# Substitution energy and maximum gap near the Fermi level of zirconium-doped crystals

The substitution energy and maximum gap near the Fermi level of 12 zirconium-doped crystals fill the table below. None of these numbers is measured. The unnamed code computes them all with r2SCAN.

```
crystal     crystal structure                      defect  substitution energy (eV)  max. gap near the Fermi level (eV)
BaTiS4                   C2/c  Zr-doped, cell of 48 atoms                    -0.642                               1.637
Sc2Au2GeSn              P-4m2  Zr-doped, cell of 24 atoms                     1.089                               0.353
Nb2O5                    C2/c  Zr-doped, cell of 28 atoms                     0.612                               2.624
TiZnO3                    R3c  Zr-doped, cell of 40 atoms                    -0.712                               3.320
Sc3Zn2InO8                 Cm  Zr-doped, cell of 28 atoms                     1.698                               2.808
SrHfO3                   Pnma  Zr-doped, cell of 40 atoms                     0.287                               4.696
YN                  rock salt  Zr-doped, cell of 54 atoms                    -0.358                               0.552
In2O3                    R-3c  Zr-doped, cell of 30 atoms                    -4.045                               1.792
Sr3Ti2O7               I4/mmm  Zr-doped, cell of 48 atoms                    -0.098                               2.356
In2Si2O7                 C2/m  Zr-doped, cell of 44 atoms                    -3.306                               3.585
Cu2ZnSnSe4                I-4  Zr-doped, cell of 40 atoms                    -2.343                               0.345
SrHfTiPbO6               Pmm2  Zr-doped, cell of 40 atoms                     0.282                               2.812
```

This set of crystals reveals no clear connection between the substitution energy and the maximum gap near the Fermi level. Each defect is neutral, and its energy describes the exchange of atoms with the pure elements.